# A table of minimum optical phonon frequency and mean nearest-neighbour distance for crystals of space group Fm-3m

What we had here were 11 crystals of space group Fm-3m, and for each of them we calculated the minimum optical phonon frequency and mean nearest-neighbour distance with PET-MAD-S 1.6, using UPET.

| crystal | min. optical phonon at Γ (cm⁻¹) | mean nearest-neighbour distance (Å) |
|---|---|---|
| Li3La | 215.2 | 3.2073 |
| Li3Pt | 200.8 | 2.6097 |
| Li3Hg | 173.8 | 2.8121 |
| ZrZn3 | 141.8 | 2.7481 |
| K6NCl3 | -78.9 | 2.9085 |
| Cs2RbBiF6 | -79.5 | 2.5370 |
| BaSrSn6 | -81.9 | 3.4770 |
| Na2ScAgF6 | -140.0 | 2.2413 |
| CaMoPb2O6 | -200.4 | 2.1450 |
| KLi2InF6 | -267.3 | 2.3183 |
| Cs2CdHgH6 | -837.2 | 2.3126 |

Of all the crystals, BaSrSn6 had the largest mean nearest-neighbour distance, 3.4770 Å, and CaMoPb2O6 had the smallest mean nearest-neighbour distance, 2.1450 Å. As a tendency rather than a strict rule, the crystals with the larger mean nearest-neighbour distances also had the higher minimum optical phonon frequencies. BaSrSn6 and Li3Pt were among the cases that broke the trend. With 3.4770 Å, BaSrSn6 had a mean nearest-neighbour distance that was larger than the 2.6097 Å of Li3Pt, and still its minimum optical phonon frequency of -81.9 cm⁻¹ was lower than the 200.8 cm⁻¹ of Li3Pt. KLi2InF6 and Cs2CdHgH6 had nearly the same mean nearest-neighbour distance, 2.3183 Å and 2.3126 Å, but clearly different minimum optical phonon frequencies, -267.3 cm⁻¹ and -837.2 cm⁻¹.

A negative entry in the phonon table was our way of marking an imaginary frequency. We took any such entry to mean the structure was not stable in this form. We should keep in mind that calculations of this kind do not settle whether all of these crystals can be made. Some are known only on paper.